Calculated minimum direct gaps of crystals that contain oxygen

For 16 crystals that contain oxygen, the minimum direct gaps were computed with LDA using FLEUR, and the results are collected in the following table. Prior to these calculations, the structures had been relaxed using PBEsol. Unlike the other columns, the mean atomic mass is obtained directly from the composition.

```
crystal            mean atomic mass (u)  minimum direct gap (eV)
HfO2 (P4_2/nmc)                   70.16                      4.6
ZnAl2O4 (spinel)                  26.19                      4.0
Sc2O3 (C2/m)                      27.58                      3.9
RbYO2 (R-3m)                      51.59                      3.7
Zr2HfO6 (P-3m1)                   50.77                      3.6
LuYO3 (P6_3/mmc)                  62.37                      3.1
LaTaO4 (Cmmm)                     63.98                      2.7
Sr2ZrTiO6 (I4/m)                  41.03                      2.7
HfPbO3 (P4mm)                     86.74                      2.6
HfSnO4 (P2_1/c)                   60.20                      2.5
KNbO3 (P4mm)                      36.00                      2.4
ZrTiO4 (P-4m2)                    33.85                      2.4
Ba2ZrTiO6 (Fm-3m)                 50.97                      2.3
TiO2 (P2_1/c)                     26.62                      2.2
CuScO2 (R-3m)                     35.12                      2.2
CoAgO2 (P6_3/mmc)                 49.70                      0.4
```

The smallest minimum direct gap was calculated for CoAgO2, 0.4 eV, whereas HfO2 reaches the largest minimum direct gap in the set, 4.6 eV. Within this set, the minimum direct gap cannot be inferred from the mean atomic mass in any clear way. For ZnAl2O4 and TiO2, the mean atomic masses agree closely (26.19 u and 26.62 u), while the minimum direct gap is 4.0 eV for the first and 2.2 eV for the second.